Here we collect calculated band gap and effective hole mass for 9 crystals of space group P-3m1. The calculations used PBE and were run in FLEUR. All structures used here were first relaxed with PBEsol. The mean atomic mass is included for reference. It is fixed by the formula, not computed.

```
crystal	mean atomic mass (u)	band gap (eV)	hole mass (mₑ)
CaMg2N2	23	2.191	0.48
SiGe	50	0.467	0.18
La2SO2	68	3.095	1.63
BaLi2S2	43	2.793	0.68
CaCd2P2	65	0.971	0.19
CaMg2As2	48	1.214	0.24
CaBe2P2	24	0.714	0.27
RbAu3Se2	139	1.147	0.37
SrMg2N2	33	1.890	0.49
```

The band gap and the effective hole mass tend to go together in this table: a larger band gap usually comes with a larger effective hole mass. Compare CaMg2N2 with SrMg2N2. Although CaMg2N2 has the larger band gap (2.191 eV versus 1.890 eV), its effective hole mass of 0.48 mₑ is smaller than the 0.49 mₑ of SrMg2N2. The effective hole mass ranges from 0.18 mₑ for SiGe to 1.63 mₑ for La2SO2.